Calculated volume per atom and net spin moment per atom for crystals of four elements

The table lists volume per atom and net spin moment per atom for 16 crystals of four elements. We compute every value with PBE+U, running VASP.

```
crystal       structure  volume per atom (Å³)  net moment per atom (μB)
SrGdAgGe3          Fddd                 23.81                      0.00
Cs4Ni3PbF12        R-3m                 18.57                      0.30
Ca4Cr6WO16           C2                 16.85                      0.00
Ba5Cr2BiO10      I4/mmm                 16.29                      0.28
KNa2NiO3           Cmcm                 14.90                      0.00
Ba5V3Fe2O14       P-3m1                 14.84                      0.38
Sr3Cr2Ge4O14         P1                 13.77                      0.26
CdFeCuF6          P-31c                 13.67                      0.56
Na2V3CoO10           Pm                 13.59                      0.25
Na2Li2VO4          Cmcm                 12.76                      0.11
Li4CoAg2O4     P4_2/nmc                 12.28                      0.27
Sr5V3Ni2O15       P-3m1                 12.27                      0.12
BaSr3Cr4O12          P1                 11.90                      0.40
NaMgNiF6          P-31c                 11.69                      0.00
Li4FeAgO4          Aea2                 11.08                      0.50
MgFeBO4            Pnma                  9.91                      0.00
```

Volume per atom goes up and down with no clear relation to net spin moment per atom in these crystals.